**The density of states near the Fermi level and work function of films with (111) faces that contain gold**

The table below gives the density of states near the Fermi level and work function of 9 films with (111) faces that contain gold. All values come from PBE calculations carried out in GPAW 26.7.0. Before these calculations, we relax the crystal structures with PBEsol.

```
crystal       crystal structure                     film  DOS within 0.2 eV of the Fermi level (states/eV per atom)  work function (eV)
Au2Ru3(111)                   –  11 Å, Au at the surface                                                      0.797               4.943
Fe6AuPt(111)                  –   8 Å, Au at the surface                                                      1.092               4.937
Au(111)                     bcc                    9.4 Å                                                      0.342               4.932
Ni2Au3(111)                   –  12 Å, Ni at the surface                                                      1.435               4.800
Ag2Au(111)                    –   7 Å, Ag at the surface                                                      0.306               4.590
Ag2Au3(111)                   –  12 Å, Ag at the surface                                                      0.288               4.561
Ta6Au(111)                    –  13 Å, Au at the surface                                                      1.195               4.552
Cu3Au(111)           Cu3Au type                   10.7 Å                                                      0.377               4.494
Ga2Au(111)         antifluorite                   14.1 Å                                                      0.369               4.284
```

Knowing the work function of a crystal in this table tells little about its density of states near the Fermi level. For the density of states near the Fermi level, Ni2Au3(111) marks the upper end of the table at 1.435 states/eV per atom, and Ag2Au3(111) marks the lower end at 0.288 states/eV per atom.